Listed here are 10 crystals of space group Amm2 together with their formation energy, volume per atom and density, each obtained from a PBEsol calculation in VASP.

<table>
<tr><th>crystal</th><th>formation energy (eV/atom)</th><th>volume per atom (Å³)</th><th>density (g/cm³)</th></tr>
<tr><td>CaZr3Pb2O9</td><td>-2.8100</td><td>14.3</td><td>6.7</td></tr>
<tr><td>KScPb2O6</td><td>-1.5119</td><td>15.3</td><td>6.5</td></tr>
<tr><td>SrRu2PbO6</td><td>-1.4710</td><td>12.0</td><td>8.2</td></tr>
<tr><td>TaWN2</td><td>-0.8275</td><td>10.4</td><td>15.7</td></tr>
<tr><td>ScZr5GaTe2</td><td>-0.7066</td><td>21.1</td><td>7.2</td></tr>
<tr><td>Zn4Te2SeS</td><td>-0.5218</td><td>24.3</td><td>5.4</td></tr>
<tr><td>ScNbSi2</td><td>-0.4604</td><td>16.3</td><td>5.0</td></tr>
<tr><td>Mg5Ag3</td><td>-0.1350</td><td>18.9</td><td>4.9</td></tr>
<tr><td>TaMnH</td><td>-0.1010</td><td>10.2</td><td>12.9</td></tr>
<tr><td>CoAgB2</td><td>0.2579</td><td>9.8</td><td>8.0</td></tr>
</table>

In general, the volume per atom tends to be smaller where the density is higher, though not in every case. Not every pair follows the pattern. For TaWN2 and CoAgB2, the densities are 15.7 g/cm³ and 8.0 g/cm³, so TaWN2 has the higher density, yet the volumes per atom are 10.4 Å³ and 9.8 Å³, and the volume per atom of TaWN2 is the larger one. That TaWN2 is denser than CoAgB2 while having the larger volume per atom is explained by the mean atomic mass, which is 98 u for TaWN2 and 47 u for CoAgB2. Density follows directly from mass divided by volume per atom. Among these crystals, TaWN2 has the highest density, at 15.7 g/cm³, and Mg5Ag3 the lowest, at 4.9 g/cm³.